This table holds calculated electron affinity, ionisation energy and net spin moment per atom for 7 films that contain oxygen, obtained with r2SCAN in the unnamed code. All structures had first been relaxed with PBE.

| crystal | crystal structure | film | electron affinity (eV) | ionisation energy (eV) | net moment per atom (μB) |
|---|---|---|---|---|---|
| VO2(001) | rutile | 4.3 Å | 5.10 | 5.3 | 0.111 |
| TiVO4(100) | Pmn2_1 | 7.3 Å | 4.34 | 4.5 | 0.100 |
| Ni2O3(0001) | R-3c | 6.6 Å | 5.53 | 5.6 | 0.400 |
| Li2VO3(010) | Cc | 8.5 Å | 4.43 | 4.9 | 0.167 |
| HfVO4(110) | – | 7 Å, O at the surface | 5.10 | 5.2 | 0.167 |
| MgCoO2(100) | Pmn2_1 | 4.9 Å | 3.25 | 4.0 | 0.750 |
| NaFeO2(11-20) | R-3m | 7.6 Å | 3.35 | 3.4 | 1.050 |

Crystals with a higher ionisation energy mostly had a larger electron affinity as well. One exception was MgCoO2(100): its ionisation energy was higher than that of NaFeO2(11-20) (4.0 eV against 3.4 eV), yet its electron affinity was smaller (3.25 eV against 3.35 eV). Of all entries, the ionisation energy was highest for Ni2O3(0001) (5.6 eV) and lowest for NaFeO2(11-20) (3.4 eV).